The numbers below are calculated, not measured. They give density and volume per atom for 11 crystals that contain arsenic, from SevenNet-l3i5 runs in SevenNet. The mean atomic mass column comes straight from the formula, not from the calculations.

| crystal | density (g/cm³) | volume per atom (Å³) | mean atomic mass (u) |
|---|---|---|---|
| GaIn3As3P (Amm2) | 5.08 | 27.37 | 83.7 |
| In8As3P5 (Pm) | 4.87 | 27.64 | 81.1 |
| GaIn2As2P (P3m1) | 4.99 | 26.63 | 80.0 |
| MnRuAs (P-62m) | 8.59 | 14.89 | 77.0 |
| Ge3As4 (P31c) | 4.86 | 25.27 | 73.9 |
| SrNiCuAs2 (I-4m2) | 6.36 | 18.80 | 71.9 |
| Cu3AsSe3 (R3c) | 5.89 | 20.24 | 71.8 |
| NiAsSe (P2_13) | 6.99 | 16.85 | 70.9 |
| Zn3AsP (P-6m2) | 4.87 | 20.61 | 60.4 |
| B2SbAs (P3m1) | 5.75 | 15.77 | 54.6 |
| Al2GaAsP2 (Imm2) | 3.34 | 21.62 | 43.4 |

If you sort by volume per atom, the density mostly drops as you go. A larger volume per atom tends to mean a lower density. GaIn3As3P and Al2GaAsP2 go against this. GaIn3As3P has the larger volume per atom of the two (27.37 Å³ against 21.62 Å³), but its density is higher: 5.08 g/cm³ against 3.34 g/cm³. The atoms of GaIn3As3P weigh 83.7 u on average, those of Al2GaAsP2 only 43.4 u. So GaIn3As3P is denser, although its volume per atom is larger.